Table of maximum atomic spin moments, calculated with PBE in FLEUR MaX-R8.1, covering 14 crystals of three elements. Unlike the other columns, the mean atomic mass follows from the formula alone.

```
crystal   structure  mean atomic mass (u)  max. spin moment of an atom (μB)
CoNi3Pt2       C2/m                104.20                               2.0
Mn2AuGe      P4/mmm                 94.87                               3.6
TiCo4W        F-43m                 77.91                               0.4
CoNi2Pd        C2/m                 70.68                               1.9
NdAlSi       I4_1md                 66.44                               3.3
LaNdO3         P3m1                 66.23                               3.0
Fe2Co7Pd       P3m1                 63.06                               2.5
TlFeO3         R-3c                 61.64                               2.8
MnAsS          Pnma                 53.97                               3.7
ZnCo3C        Pm-3m                 50.84                               0.4
BaEuAl8        Cmmm                 50.51                               6.8
Sr2RuO4      I4/mmm                 48.62                               0.2
NdAlO3         R-3c                 43.84                               3.0
TiMnO4         Cmmm                 27.80                               2.6
```

The largest maximum atomic spin moment in the table is that of BaEuAl8 (6.8 μB), the smallest that of Sr2RuO4 (0.2 μB). In this table the mean atomic mass and the maximum atomic spin moment show no clear relation.